Using LAMMPS 22 Jul 2025 with Stillinger-Weber, we computed volume per atom and elastic constant C12 for 14 crystals of four elements. The values follow.

```
crystal             volume per atom (Å³)  C12 (GPa)
ZnCd2HgTe4 (P3m1)                   32.4         35
Cd5HgTe4Se2 (P3m1)                  31.8         33
Zn2CdHgTe4 (P3m1)                   31.0         38
Cd5Te2SeS2 (R3m)                    28.8         31
Hg3TeSeS (P3m1)                     28.7         40
Hg5TeSe2S2 (R3m)                    27.8         42
Cd2HgSe2S (I-4m2)                   26.9         29
ZnCd2HgSe4 (P3m1)                   26.4         40
Zn5CdTe3S3 (P3m1)                   24.7         79
Zn2Cd2TeS3 (P3m1)                   24.2         66
ZnCd2HgS4 (P3m1)                    23.5         49
Zn4CdSe3S2 (R3m)                    22.6         47
Zn5CdSe3S3 (P3m1)                   22.2         50
Zn5Hg2SeS6 (R3m)                    21.6         62
```

With 79 GPa, Zn5CdTe3S3 tops the table in elastic constant C12. At the bottom is Cd2HgSe2S, with 29 GPa. Broadly, a crystal with a larger volume per atom has a lower elastic constant C12. This does not hold for Zn2CdHgTe4 and Cd2HgSe2S. Although Zn2CdHgTe4 has the larger volume per atom (31.0 Å³ against 26.9 Å³), its elastic constant C12 of 38 GPa is higher than the 29 GPa of Cd2HgSe2S. Zn5CdTe3S3 is another exception: its volume per atom is larger than that of Zn4CdSe3S2 (24.7 Å³ against 22.6 Å³), yet its elastic constant C12 is higher (79 GPa against 47 GPa).